**Table of transverse speed of sound and shear modulus for crystals that contain magnesium**

For 8 crystals that contain magnesium, the transverse speed of sound and shear modulus were calculated with SevenNet-l3i5, using SevenNet, and the results are collected in the following table.

```
crystal,structure,transverse speed of sound (km/s),shear modulus (GPa)
MgBiSbO6,P4_2nm,3.175,66.9
MgZnSi2GeO8,Cm,3.776,56.9
MgZnO2,Cm,3.187,41.6
Sr4MgCdSi4O14,P-4,2.985,34.3
MgGeAs2,Pna2_1,2.064,17.0
MgSnAs2,P3m1,1.830,14.3
MgZn13,Fm-3c,1.369,11.9
Mg14SiAs,Amm2,1.944,7.9
```

A tendency can be seen in the table: a higher shear modulus mostly comes with a higher transverse speed of sound. Compare MgBiSbO6 with MgZnSi2GeO8. The shear modulus is higher for MgBiSbO6 (66.9 GPa, against 56.9 GPa), while the transverse speed of sound of MgBiSbO6 is lower (3.175 km/s, against 3.776 km/s). A mean shear modulus of 49.9 GPa is found for the 4 crystals that contain oxygen, compared with 12.8 GPa for the rest.